Volume per atom, formation energy and density of crystals that contain nitrogen

Below are 12 crystals that contain nitrogen. For each, the table gives volume per atom, formation energy and density, calculated with PET-OMAD-S in UPET. A caution: some of these crystals exist only on paper. Calculations of this kind do not show which ones can be made.

| crystal | volume per atom (Å³) | formation energy (eV/atom) | density (g/cm³) |
|---|---|---|---|
| Al6GaBN8 (Cm) | 9.973 | -1.250 | 3.689 |
| ScGaN2 (P-3m1) | 10.286 | -1.116 | 5.759 |
| Sc3AlGaN5 (Cmcm) | 10.366 | -1.470 | 4.832 |
| Al2GaN3 (Cm) | 10.772 | -1.197 | 4.257 |
| YSc2AlGa2N6 (Pmm2) | 10.780 | -1.171 | 5.510 |
| ZrHf3N4 (C2/c) | 11.469 | -1.953 | 12.356 |
| Ge2SiN4 (Pm) | 11.706 | -0.539 | 4.648 |
| Li4Zn4P3N (P-43m) | 13.886 | -0.441 | 3.948 |
| Zr3AlN (Cmcm) | 17.068 | -1.085 | 6.123 |
| AlGa2InAs3N (Cm) | 20.614 | -0.266 | 5.236 |
| Ga4In2Sb5N (P3m1) | 27.503 | 0.112 | 5.692 |
| Ba5NaCaLiN2 (Amm2) | 37.986 | -0.331 | 3.430 |

Compare formation energy with density. No clear pattern emerges in this table.